We calculated the net spin moment per atom, degree of spin polarisation near the Fermi level and density of states near the Fermi level of 10 crystals of space group C2/m with LAK, using VASP 6.6.1. The values are collected below. The geometries used here were relaxed with PBE in a separate step. The column for mean atomic mass is taken from the formula of each crystal rather than calculated.

| crystal | mean atomic mass (u) | net moment per atom (μB) | degree of spin polarisation (%) | DOS within 0.2 eV of the Fermi level (states/eV per atom) |
|---|---|---|---|---|
| Fe4NiPtIr2 | 108 | 1.870 | 47.12 | 0.8 |
| Cr3Te4 | 95 | 1.429 | 98.53 | 0.3 |
| HfRuPb2O6 | 79 | 0.200 | 100.00 | 0.3 |
| Fe4Co2NiPt | 74 | 2.033 | 70.04 | 0.8 |
| Cr3Se4 | 67 | 1.429 | 100.00 | 0.2 |
| Fe2CoNi4Pd | 64 | 1.428 | 35.49 | 0.4 |
| HfRuSn2O6 | 61 | 0.200 | 99.27 | 0.2 |
| FeNi | 57 | 1.806 | 62.38 | 0.7 |
| Sr2HfRuO6 | 55 | 0.200 | 100.00 | 0.3 |
| Cr3S4 | 41 | 1.428 | 86.43 | 0.2 |

Replacing the element by the next one down its group changes the degree of spin polarisation near the Fermi level in both directions: Cr3S4 86.43 %, Cr3Se4 100.00 %, Cr3Te4 98.53 %. There is a general tendency for the density of states near the Fermi level to be lower in crystals where the degree of spin polarisation near the Fermi level is higher. HfRuPb2O6 goes against this tendency. Its degree of spin polarisation near the Fermi level is higher than that of Cr3S4 (100.00 % against 86.43 %), yet its density of states near the Fermi level is higher (0.3 states/eV per atom against 0.2 states/eV per atom). The mean degree of spin polarisation near the Fermi level is 53.76 % for the 4 crystals that contain iron and 97.37 % for all others.